Below are the volume per atom and density for 15 crystals that contain indium. I computed every value with PBEsol in VASP.

| crystal | structure | volume per atom (Å³) | density (g/cm³) |
|---|---|---|---|
| Al5InN6 | Cm | 11.21 | 4.119 |
| NaInO | P4/mmm | 16.61 | 5.125 |
| AlGaInSb3 | Imm2 | 30.76 | 5.190 |
| Zn2Al3InO8 | R-3m | 10.28 | 5.246 |
| AlGaIn2Sb4 | Amm2 | 31.73 | 5.320 |
| Ga3In4Sb6As | R3m | 31.12 | 5.618 |
| In2AuP3 | P3m1 | 23.61 | 6.090 |
| ScIn5N6 | Cm | 15.27 | 6.371 |
| TbGaIn2 | Heusler | 23.63 | 8.052 |
| In2Ni | CdI2 type | 18.87 | 8.459 |
| ScTaIn2 | Cmmm | 19.93 | 9.487 |
| In5Ni2AuPd2 | Pm | 18.21 | 10.042 |
| InAgAuSn | Pmm2 | 22.05 | 10.134 |
| InAu3Sn4 | P-3m1 | 24.14 | 10.153 |
| InNi2Au2Pd2Ge | P3m1 | 15.26 | 12.402 |

I checked whether the volume per atom tracks the density, and in this set it does not in any clear way. Density comes from dividing the mean atomic mass by the volume per atom. In u and Å³ this needs a factor of 1.6605 to give g/cm³. The 3 crystals that contain antimony have a mean volume per atom of 31.20 Å³, the others one of 18.26 Å³. AlGaInSb3 and Zn2Al3InO8 have nearly the same density (5.190 g/cm³ and 5.246 g/cm³), but clearly different volumes per atom (30.76 Å³ and 10.28 Å³). The volume per atom runs from 10.28 Å³ for Zn2Al3InO8 up to 31.73 Å³ for AlGaIn2Sb4. Some of these crystals exist only on paper, and nothing in these calculations tells me whether they can be made.